The table below gives the Fermi velocity and formation energy of 6 crystals of space group R-3m that contain silicon, as calculated with PBE in GPAW. The column with the mean atomic mass is given by the formula alone and is not a calculated result.

```
crystal  mean Fermi velocity (×10⁵ m/s)  formation energy (eV/atom)  mean atomic mass (u)
TaWSi2                              4.5                       0.271                105.24
TaMoSi2                             3.6                       0.111                 83.27
TaVSi2                              3.5                      -0.023                 72.02
BaSi2                               3.7                      -0.228                 64.50
CaSi2                               4.0                      -0.380                 32.08
ZrNbSi2                             3.7                      -0.478                 60.08
```

The formation energy ranges from -0.478 eV/atom for ZrNbSi2 to 0.271 eV/atom for TaWSi2. A tendency can be seen for the mean atomic mass to be higher where the formation energy is higher. An exception is seen with CaSi2 and ZrNbSi2: CaSi2 has the higher formation energy (-0.380 eV/atom against -0.478 eV/atom), yet its mean atomic mass (32.08 u) is lower than that of ZrNbSi2 (60.08 u). The 3 crystals that contain tantalum have a mean formation energy of 0.120 eV/atom, and the others one of -0.362 eV/atom.